The values below were calculated, not measured. They cover minimum direct gap, ionisation energy and electron affinity for 9 films that contain niobium and were obtained with LDA in SIESTA. The crystal structures had been relaxed with PBE beforehand.

```
crystal,crystal structure,film,minimum direct gap (eV),ionisation energy (eV),electron affinity (eV)
Li2TaNbO6(010),Amm2,6.6 Å,3.74,8.0,4.25
LiNbO3(11-20),R3c,7.8 Å,2.92,7.4,4.44
LiNbS3(11-20),R3c,9.5 Å,1.18,6.5,5.37
NbNO(001),P2_1/c,10.3 Å,1.57,7.0,5.43
YNbO4(001),P2/c,10.6 Å,3.44,7.4,3.97
TaNbO5(010),P2_1/m,5.8 Å,2.34,6.3,4.18
HfNbO4(010),Pmmn,7.2 Å,0.16,3.7,3.54
Li2NbBiO6(11-20),R-3,10.5 Å,0.78,7.3,6.64
Nb3N5(001),Cmcm,5.2 Å,0.38,5.5,5.16
```

The minimum direct gap ranged from 0.16 eV for HfNbO4(010) to 3.74 eV for Li2TaNbO6(010). In most pairs of crystals, the one with the larger minimum direct gap also had the higher ionisation energy. The comparison of TaNbO5(010) with Li2NbBiO6(11-20) ran the other way. With 2.34 eV against 0.78 eV, TaNbO5(010) had the larger minimum direct gap, yet its ionisation energy of 6.3 eV was lower than the 7.3 eV of Li2NbBiO6(11-20).